**Crystals of space group Pc and their minimum direct gaps**

The table below lists the minimum direct gaps of 14 crystals of space group Pc, calculated with r2SCAN in VASP. The structures used here come from an earlier relaxation with PBEsol, a different method. The mean atomic mass is not a calculated result. It follows directly from the formula.

| crystal | minimum direct gap (eV) | mean atomic mass (u) |
|---|---|---|
| Mg2SiGeN4 | 4.26 | 25.7 |
| Na2AlGaO4 | 4.11 | 25.8 |
| BaHg2Si2Te7 | 0.22 | 124.0 |
| SnSiO4 | 3.93 | 35.1 |
| Zn2SiGeN4 | 3.26 | 35.9 |
| ZrGeO4 | 4.19 | 38.0 |
| AlGaCu2O4 | 0.55 | 36.0 |
| Na2BeSiO4 | 5.37 | 18.4 |
| TiSnS4 | 0.56 | 49.1 |
| AlGaAg2O4 | 1.10 | 47.1 |
| Al3InO6 | 4.38 | 29.2 |
| ZnPdP4 | 0.98 | 49.3 |
| HgPdP4 | 0.74 | 71.8 |
| BaHg2Si2Se7 | 1.46 | 95.6 |

Where the mean atomic mass is higher, the minimum direct gap is usually smaller. An exception is BaHg2Si2Se7: its mean atomic mass is higher than that of AlGaCu2O4 (95.6 u against 36.0 u), yet its minimum direct gap is larger (1.46 eV against 0.55 eV).